Lattice parameter a and density of states near the Fermi level of crystals with the cubic perovskite structure

So we have 10 crystals with the cubic perovskite structure. For each, the table shows the lattice parameter a and density of states near the Fermi level, calculated with WC. The code was SIESTA.

| crystal | a (Å) | DOS within 0.2 eV of the Fermi level (states/eV per atom) |
|---|---|---|
| LaCoO3 | 3.7910 | 0.87 |
| BaTaO3 | 4.0770 | 0.23 |
| LaCuO3 | 3.8271 | 0.23 |
| YCuO3 | 3.7443 | 0.20 |
| BaFeO3 | 3.9084 | 0.21 |
| TaAgO3 | 3.9653 | 1.32 |
| MgHgF3 | 3.9829 | 0.40 |
| CaNbO3 | 3.9903 | 0.23 |
| MgAuF3 | 3.9404 | 0.58 |
| BaPbO3 | 4.3213 | 0.42 |

Sort by the density of states near the Fermi level and look at the lattice parameter a. It jumps around. No clear relation. For the density of states near the Fermi level, the two ends are TaAgO3 at 1.32 states/eV per atom and YCuO3 at 0.20 states/eV per atom.